Collected here are the density and volume per atom of 12 crystals that contain gold, as obtained from r2SCAN+rVV10+SOC calculations in the unnamed code. No calculation is needed for the mean atomic mass, which is given by the formula.

\begin{tabular}{lrrrr}
\hline
crystal & structure & density (g/cm³) & mean atomic mass (u) & volume per atom (Å³) \\
\hline
InAu3 & Pmm2 & 16.105 & 176 & 18.19 \\
AgAu3 & Pmm2 & 17.041 & 175 & 17.02 \\
Au3Pd & Pmm2 & 17.581 & 174 & 16.47 \\
CuAu3 & Pmm2 & 17.127 & 164 & 15.86 \\
AgAu2Sn & P-6m2 & 12.180 & 155 & 21.15 \\
InAg2Au & P4/mmm & 12.197 & 132 & 17.95 \\
Zr5AuSn3 & P6\_3/mcm & 8.624 & 112 & 21.59 \\
LaCuAuGe2 & I-4m2 & 9.415 & 109 & 19.21 \\
Zr10CuAuSn6 & P-31m & 8.186 & 105 & 21.24 \\
Ni5AuSn6 & R-3 & 9.438 & 100 & 17.63 \\
In2AuCl3 & P-3m1 & 5.483 & 89 & 26.90 \\
Mg2GaAuS4 & I-42m & 4.269 & 55 & 21.57 \\
\hline
\end{tabular}

With 26.90 Å³, In2AuCl3 shows the largest volume per atom of the set, whereas CuAu3, at 15.86 Å³, shows the smallest volume per atom. A tendency can be seen for the density to be lower in crystals whose volume per atom is larger. For InAu3 and Ni5AuSn6 the tendency does not hold. With 18.19 Å³, the volume per atom of InAu3 is larger than the 17.63 Å³ of Ni5AuSn6, yet its density, 16.105 g/cm³, is higher than 9.438 g/cm³. In the comparison of InAu3 and Ni5AuSn6, the larger volume per atom belongs to InAu3, yet so does the higher density. Its atoms are heavier on average (176 u against 100 u), and that accounts for the difference. Close in volume per atom (21.15 Å³ and 21.57 Å³), the crystals AgAu2Sn and Mg2GaAuS4 are far apart in density, at 12.180 g/cm³ and 4.269 g/cm³.